Computed band gap and lattice parameter a, crystals of space group Imm2 that contain phosphorus

For 6 crystals of space group Imm2 that contain phosphorus, the band gap and lattice parameter a below were calculated with r2SCAN+rVV10 in the unnamed code. The formula alone fixes the mean atomic mass, so it is not a result of the calculations.

| crystal | band gap (eV) | mean atomic mass (u) | a (Å) |
|---|---|---|---|
| In3As2P | 0.41 | 87.55 | 4.256 |
| Al3As2P | 1.73 | 43.63 | 3.960 |
| Ga3SbAsP | 0.71 | 72.80 | 4.053 |
| Al3SbAsP | 1.36 | 51.43 | 4.075 |
| Al4GaP5 | 1.85 | 33.25 | 3.864 |
| Ga3As2P | 1.45 | 65.00 | 3.944 |

As a tendency, the mean atomic mass is lower where the band gap is larger. Ga3As2P and Al3SbAsP go against it. Although the band gap of Ga3As2P (1.45 eV) is larger than that of Al3SbAsP (1.36 eV), its mean atomic mass (65.00 u) is higher than the 51.43 u of Al3SbAsP. Al4GaP5 has the largest band gap in the table, 1.85 eV. In3As2P has the smallest band gap, 0.41 eV.